Table of net spin moment per atom and density of states near the Fermi level: films with (111) faces

Below are 16 films with (111) faces. Their net spin moment per atom and density of states near the Fermi level come from PBE calculations run in FLEUR. Before these calculations, the structures had been relaxed with PBEsol.

| crystal | crystal structure | film | net moment per atom (μB) | DOS within 0.2 eV of the Fermi level (states/eV per atom) |
|---|---|---|---|---|
| VPt3(111) | Cu3Au type | 8.9 Å | 0.21 | 1.15 |
| CuRu3(111) | Cu3Au type | 8.6 Å | 0.23 | 1.66 |
| La2MnGa3Cd3(111) | – | 10 Å, Cd at the surface | 0.32 | 0.97 |
| Co3Mo(111) | Cu3Au type | 8.2 Å | 0.34 | 1.15 |
| Fe3Ni2Mo3(111) | – | 8 Å, Mo at the surface | 0.54 | 1.11 |
| Ni(111) | fcc | 10.0 Å | 0.65 | 1.68 |
| TiCo3(111) | Cu3Au type | 10.2 Å | 0.71 | 1.16 |
| Co2Ni3(111) | – | 10 Å, Co at the surface | 1.07 | 1.27 |
| Fe2Ni3Pd3(111) | – | 8 Å, Pd at the surface | 1.08 | 0.75 |
| FeNi3(111) | – | 8 Å, Ni at the surface | 1.20 | 0.80 |
| Fe2Au3(111) | – | 12 Å, Fe at the surface | 1.20 | 1.02 |
| MnNi3(111) | – | 8 Å, Ni at the surface | 1.27 | 1.15 |
| Fe2Co3Ni3(111) | – | 8 Å, Co at the surface | 1.56 | 0.96 |
| Mn2Co3Ni3(111) | – | 8 Å, Co at the surface | 1.63 | 1.24 |
| Co(111) | fcc | 10.0 Å | 1.64 | 1.11 |
| Fe(111) | bcc | 10.5 Å | 2.22 | 1.15 |

Of the crystals in the table, Fe(111) has the largest net spin moment per atom, 2.22 μB, and VPt3(111) the smallest, 0.21 μB. There is no clear connection here between the density of states near the Fermi level and the net spin moment per atom. La2MnGa3Cd3(111) and Fe2Co3Ni3(111) have nearly the same density of states near the Fermi level, 0.97 states/eV per atom and 0.96 states/eV per atom, yet their net spin moments per atom clearly differ: 0.32 μB and 1.56 μB.